A comparison of change in volume per atom and distance to the site's neighbours across chlorine-doped crystals

Calculations with LDA in CP2K provide the change in volume per atom and distance to the site's neighbours of 16 chlorine-doped crystals, which are set out in the table below.

\begin{tabular}{lrrrr}
\hline
crystal & crystal structure & defect & change in volume (\%) & mean distance to neighbours (Å) \\
\hline
In2PTe & R-3m & Cl-doped, cell of 28 atoms & 2.05 & 2.99 \\
GaAs & zinc blende & Cl-doped, cell of 54 atoms & 1.71 & 2.66 \\
Zn6TeSe3S2 & Pm & Cl-doped, cell of 24 atoms & 1.33 & 2.54 \\
GeSb2Te3S & R3m & Cl-doped, cell of 28 atoms & 1.24 & 2.94 \\
Sb4Te3Se3 & P-1 & Cl-doped, cell of 30 atoms & 1.04 & 3.12 \\
Bi2Se & P-3m1 & Cl-doped, cell of 36 atoms & 1.02 & 3.19 \\
TiMoSeS3 & P3m1 & Cl-doped, cell of 24 atoms & 0.89 & 2.48 \\
Sb2Te2Se & P-1 & Cl-doped, cell of 30 atoms & 0.42 & 3.08 \\
GeSb2Te2Se2 & R3m & Cl-doped, cell of 28 atoms & 0.42 & 3.03 \\
TiSn2Se5S & P3m1 & Cl-doped, cell of 36 atoms & 0.13 & 2.73 \\
ZrTiSe2S2 & P3m1 & Cl-doped, −3\% biaxial strain in the (0001) plane, cell of 24 atoms & 0.05 & 2.58 \\
Se & P3\_121 & Cl-doped, −2.25\% biaxial strain in the (0001) plane, cell of 27 atoms & 0.00 & 2.64 \\
Sn3Se4S2 & P-3m1 & Cl-doped, cell of 36 atoms & -0.04 & 2.77 \\
MoS2 & P6\_3/mmc & Cl-doped, cell of 24 atoms & -0.22 & 2.48 \\
PbSb2Te4 & R-3m & Cl-doped, cell of 28 atoms & -0.40 & 2.93 \\
SbTe & P-3m1 & Cl-doped, cell of 36 atoms & -0.43 & 3.22 \\
\hline
\end{tabular}

In this table, the distance to the site's neighbours and the change in volume per atom do not appear to be related in any clear way. The mean distance to the site's neighbours is 3.05 Å among the 6 crystals that contain antimony and 2.71 Å among those that do not. Cl-doped GaAs and Cl-doped Se have nearly the same distance to the site's neighbours, 2.66 Å and 2.64 Å, yet their values of change in volume per atom differ clearly, at 1.71 % and 0.00 %.